Values: refractive index at 193 nm, extinction coefficient at 589 nm and refractive index at 589 nm of 15 crystals that contain arsenic, obtained from r2SCAN (shifted to the HSE06 gap) calculations run in VASP. The column of mean atomic mass is taken from the formula alone.

| crystal | structure | refractive index at 193 nm | extinction coefficient at 589 nm | mean atomic mass (u) | refractive index at 589 nm |
|---|---|---|---|---|---|
| Sc2In2As3F3 | C2 | 1.3 | 0.85 | 60 | 3.83 |
| ZnBeSn2As4 | I-42m | 1.5 | 0.48 | 76 | 4.06 |
| CuAsN2 | I-42d | 2.1 | 0.32 | 42 | 2.91 |
| AlGa4In3As8 | Pm | 1.6 | 0.26 | 78 | 3.62 |
| ZnBeSi2As4 | I-42m | 1.9 | 0.20 | 54 | 3.50 |
| CdSiAs2 | I-42d | 1.7 | 0.17 | 73 | 3.88 |
| CsMg4AsN2 | P4/mmm | 1.8 | 0.16 | 42 | 2.51 |
| Al6As5N | P31m | 1.9 | 0.03 | 46 | 3.12 |
| Ba2TaAsO6 | Fm-3m | 2.8 | 0.00 | 63 | 2.39 |
| Ba3AsPS8 | P3m1 | 2.9 | 0.00 | 60 | 2.32 |
| BaSrAs2O6 | Cm | 2.1 | 0.00 | 47 | 2.17 |
| Al6AsN5 | P31m | 2.5 | 0.00 | 26 | 2.32 |
| Al2AsN | Cm | 2.2 | 0.00 | 36 | 2.91 |
| Ba3As2S8 | P-3m1 | 2.9 | 0.00 | 63 | 2.36 |
| AlAs | wurtzite | 1.7 | 0.00 | 51 | 3.10 |

ZnBeSn2As4 has the highest refractive index at 589 nm in the table, 4.06, and BaSrAs2O6 the lowest, 2.17. Where the refractive index at 193 nm is higher, the refractive index at 589 nm tends to be lower. Compare Ba2TaAsO6 and BaSrAs2O6: the refractive index at 193 nm is 2.8 against 2.1, so higher for Ba2TaAsO6, but the refractive index at 589 nm of Ba2TaAsO6, 2.39, is higher than the 2.17 of BaSrAs2O6. Averaged over the 4 crystals that contain barium, the refractive index at 589 nm is 2.31, against 3.25 for the remainder.